## Mean nearest-neighbour distance and elastic constant C12 of crystals that contain selenium: calculated values

Calculations with CHGNet 0.3.0 in the chgnet package gave the mean nearest-neighbour distance and elastic constant C12 for 8 crystals that contain selenium, which are tabulated below.

```
crystal     structure  mean nearest-neighbour distance (Å)  C12 (GPa)
HgSe      zinc blende                                 2.72      44.32
Ag2Se           Pn-3m                                 2.49      42.50
Hg2SeS          P-4m2                                 2.63      38.01
HgCdSe2         P-4m2                                 2.69      35.21
MgHgSe2         P-4m2                                 2.64      31.01
PbSe        rock salt                                 3.11      30.90
Pb3Te2Se        P-3m1                                 3.19      29.52
Sn3Te2Se        P-3m1                                 3.11      28.03
```

- The data showed a general tendency for the mean nearest-neighbour distance to be smaller where the elastic constant C12 was higher.
- One deviation concerned HgSe and Hg2SeS. Although HgSe had the higher elastic constant C12, with 44.32 GPa against 38.01 GPa, its mean nearest-neighbour distance (2.72 Å) was larger than that of Hg2SeS (2.63 Å).
- Among these crystals, the elastic constant C12 was highest for HgSe, with 44.32 GPa, and lowest for Sn3Te2Se, with 28.03 GPa.